A table of maximum zone-centre phonon frequency without LO shift, Debye temperature and elastic constant C44 for crystals that contain zirconium

What follows is a table of 11 crystals that contain zirconium with their maximum zone-centre phonon frequency without LO shift, Debye temperature and elastic constant C44, each value calculated with r2SCAN in the unnamed plane-wave code.

| crystal | structure | max. phonon at Γ, no LO shift (cm⁻¹) | elastic Debye temperature (K) | C44 (GPa) |
|---|---|---|---|---|
| Zr2PC | P-3m1 | 511.73 | 469.38 | 60.11 |
| ZrPtRuSi2 | I-4m2 | 545.34 | 437.39 | 82.82 |
| Zr2HfC | P6_3/mmc | 534.16 | 386.47 | 64.64 |
| Zr2HfTiN4 | P4/mmm | 546.26 | 655.84 | 134.61 |
| ZrO2 | I4_1/amd | 617.44 | 401.50 | 19.65 |
| ZrTaGe2 | R-3m | 247.65 | 337.50 | 106.61 |
| ZrSe | NiAs type | 218.66 | 388.39 | 133.58 |
| ZrTaNb2N4 | P-6m2 | 656.68 | 666.66 | 175.35 |
| ZrMo3N4 | P-6m2 | 673.44 | 624.03 | 113.59 |
| BaZrO3 | cubic perovskite | 495.13 | 541.91 | 90.92 |
| ZrHfN2 | P-6m2 | 636.40 | 565.28 | 115.72 |

ZrMo3N4 comes out with the highest maximum zone-centre phonon frequency without LO shift in the table (673.44 cm⁻¹), and ZrSe with the lowest maximum zone-centre phonon frequency without LO shift (218.66 cm⁻¹). The maximum zone-centre phonon frequency without LO shift and the Debye temperature broadly go together here, so that a higher maximum zone-centre phonon frequency without LO shift usually comes with a higher Debye temperature. ZrO2 and BaZrO3 go against the trend. With a maximum zone-centre phonon frequency without LO shift of 617.44 cm⁻¹, ZrO2 lies above BaZrO3 at 495.13 cm⁻¹, while its Debye temperature is lower, at 401.50 K against 541.91 K. I also found ZrHfN2 and Zr2HfTiN4 running the other way. The maximum zone-centre phonon frequency without LO shift of ZrHfN2 is higher than that of Zr2HfTiN4, 636.40 cm⁻¹ versus 546.26 cm⁻¹, and yet the Debye temperature of ZrHfN2 is lower, at 565.28 K versus 655.84 K. A similar maximum zone-centre phonon frequency without LO shift does not guarantee a similar Debye temperature: ZrPtRuSi2 and Zr2HfTiN4 have maximum zone-centre phonon frequencies without LO shift of 545.34 cm⁻¹ and 546.26 cm⁻¹ but Debye temperatures of 437.39 K and 655.84 K.